**Crystals that contain barium and their volume per atom, formation energy and band gap**

Calculations with PBEsol in the unnamed code gave the volume per atom, formation energy and band gap of 7 crystals that contain barium. The table shows the results.

```
crystal      structure  volume per atom (Å³)  formation energy (eV/atom)  band gap (eV)
Ba3Sn2Te7       I4/mmm                 36.20                      -0.848           0.00
BaCu4Pb3Te8       I4mm                 28.29                      -0.311           0.00
Ba2Hg3As2O2     I4/mmm                 21.43                      -0.984           0.00
BaZnGaPt           R3m                 23.77                      -0.590           0.00
Ba2TaBiO6         Pmm2                 17.36                      -2.494           1.88
BaTi2PbO6         I4mm                 12.60                      -2.803           1.93
BaTiO3            Amm2                 12.69                      -3.226           2.15
```

The volume per atom ranges from 12.60 Å³ for BaTi2PbO6 to 36.20 Å³ for Ba3Sn2Te7. Crystals with a larger band gap mostly have a smaller volume per atom. BaTiO3 and BaTi2PbO6 break the pattern. The band gap is 2.15 eV for BaTiO3 and 1.93 eV for BaTi2PbO6. The volume per atom is 12.69 Å³ for BaTiO3 and 12.60 Å³ for BaTi2PbO6, so that of BaTiO3 is larger. Crystals that contain oxygen number 4. On average their volume per atom is 16.02 Å³, against 29.42 Å³ for the others. Band gaps calculated with PBEsol are usually smaller than measured ones.